The table lists the volume per atom and density of 15 crystals of space group I4/mmm. All values were calculated with EAM in LAMMPS.

| crystal | volume per atom (Å³) | density (g/cm³) |
|---|---|---|
| Pt | 15.6 | 20.8 |
| Au2Pt | 16.4 | 19.9 |
| TaW6 | 16.1 | 18.9 |
| Pd3Pt5 | 14.8 | 18.1 |
| Ag5AuPt6 | 15.8 | 16.7 |
| Pd5Pt3 | 14.7 | 15.8 |
| Ni2Pt | 11.8 | 14.6 |
| Pd | 15.1 | 11.7 |
| Cu8Pt | 11.7 | 11.1 |
| CuPd2 | 13.9 | 11.0 |
| Co3Pd2 | 12.7 | 10.2 |
| Fe2Ni5Pd | 11.7 | 9.1 |
| Ni2Cu | 11.3 | 8.8 |
| FeCo2Ni | 11.2 | 8.6 |
| Fe2CoNi2 | 11.2 | 8.5 |

The density ranges from 8.5 g/cm³ for Fe2CoNi2 to 20.8 g/cm³ for Pt. On the whole, the volume per atom is larger in crystals whose density is higher. The trend is not without exceptions.

One exception is Pt compared with TaW6: Pt has the higher density of the two (20.8 g/cm³ against 18.9 g/cm³), yet its volume per atom is smaller (15.6 Å³ against 16.1 Å³). Density is the mean atomic mass divided by the volume per atom. With the mass in u and the volume in Å³, the quotient is multiplied by 1.6605 to give g/cm³. A mean density of 8.7 g/cm³ is obtained for the 3 crystals that contain iron. The remaining crystals give 14.8 g/cm³.